Calculated volume per atom and density for crystals of two elements

For this table we calculated the volume per atom and density of 20 crystals of two elements, using revPBE as implemented in the unnamed code. The mean atomic mass column needs no calculation of its own, since the formula fixes it.

| crystal | volume per atom (Å³) | density (g/cm³) | mean atomic mass (u) |
|---|---|---|---|
| Si3N4 (P-43m) | 10.2 | 3.3 | 20.0 |
| WSi2 (P6_222) | 13.7 | 9.7 | 80.0 |
| Li2O (antifluorite) | 8.6 | 1.9 | 10.0 |
| InSb (rock salt) | 29.9 | 6.6 | 118.3 |
| CoO (rock salt) | 9.8 | 6.3 | 37.5 |
| InSb3 (Fm-3m) | 27.8 | 7.2 | 120.0 |
| PbO2 (fluorite) | 13.5 | 9.8 | 79.7 |
| SrO (rock salt) | 18.0 | 4.8 | 51.8 |
| CeO2 (fluorite) | 13.8 | 6.9 | 57.4 |
| BiTe (rock salt) | 35.3 | 7.9 | 168.3 |
| GaGe (zinc blende) | 25.1 | 4.7 | 71.2 |
| ZrS (rock salt) | 18.1 | 5.7 | 61.6 |
| MgS (zinc blende) | 23.6 | 2.0 | 28.2 |
| BN (wurtzite) | 6.0 | 3.4 | 12.4 |
| PbSe (CsCl type) | 27.8 | 8.5 | 143.1 |
| YSb (rock salt) | 30.5 | 5.7 | 105.3 |
| LaTe (rock salt) | 34.8 | 6.4 | 133.3 |
| K2S (antifluorite) | 36.6 | 1.7 | 36.8 |
| GaN (rock salt) | 9.9 | 7.0 | 41.9 |
| TaN (rock salt) | 10.9 | 14.9 | 97.5 |

Crystals with a higher density tend to have a higher mean atomic mass as well, though not in every case. An example that goes the other way: the density of PbO2 (9.8 g/cm³) is higher than that of LaTe (6.4 g/cm³), and still PbO2 has a lower mean atomic mass, 79.7 u compared with 133.3 u.

Even with heavier atoms, LaTe is less dense than PbO2, since its volume per atom of 34.8 Å³ is larger than the 13.5 Å³ of PbO2. The same happens with GaN and YSb. Although GaN has a higher density than YSb (7.0 g/cm³ versus 5.7 g/cm³), its mean atomic mass of 41.9 u is lower than that of YSb, which is 105.3 u. The density of YSb is lower than that of GaN even though its atoms are heavier. The reason is the volume per atom, which is 30.5 Å³ for YSb and 9.9 Å³ for GaN.